### Crystals of four elements: calculated volume per atom, elastic constant C33 and elastic constant C13

The table below gives the volume per atom, elastic constant C33 and elastic constant C13 for 12 crystals of four elements, all of them calculated with PET-MAD-S 1.6 in UPET.

| crystal | volume per atom (Å³) | C33 (GPa) | C13 (GPa) |
|---|---|---|---|
| LuZn3As2P (P-6m2) | 24.767 | 179.34 | 10.1 |
| Al7Sb2As4P (R3m) | 24.346 | 131.15 | 32.7 |
| Al4SbAsP2 (R3m) | 23.180 | 142.39 | 35.1 |
| Al2InSb2As (I-4m2) | 28.821 | 76.67 | 40.0 |
| Al4Bi2SbP (I-42m) | 28.185 | 82.04 | 40.1 |
| Al4Sb2AsP (P-42m) | 25.417 | 93.35 | 44.7 |
| Zn2Cd3HgS6 (P3m1) | 23.506 | 111.34 | 46.7 |
| TiNbAl5Cu (P4/mmm) | 15.331 | 210.57 | 57.1 |
| Cu2HgSbS4 (I-42m) | 21.900 | 82.08 | 58.6 |
| ScAl2Ga3N6 (P3m1) | 11.538 | 342.74 | 103.2 |
| Ti2VAlO8 (I-4) | 9.379 | 197.80 | 104.4 |
| YSc2InN4 (I-4m2) | 12.564 | 329.84 | 114.2 |

- At 342.74 GPa, the elastic constant C33 of ScAl2Ga3N6 is the highest in the table. The lowest elastic constant C33, 76.67 GPa, belongs to Al2InSb2As.
- On the whole, the elastic constant C33 falls as the volume per atom rises: where the volume per atom is larger, the elastic constant C33 is mostly lower.
- I find a departure from this tendency in LuZn3As2P and Cu2HgSbS4. The volume per atom is 24.767 Å³ for LuZn3As2P and 21.900 Å³ for Cu2HgSbS4, so it is larger for LuZn3As2P, yet the elastic constant C33 of LuZn3As2P, 179.34 GPa, is higher than the 82.08 GPa of Cu2HgSbS4.
- I find a mean elastic constant C33 of 101.28 GPa for the 6 crystals that contain antimony, and of 228.60 GPa for the rest.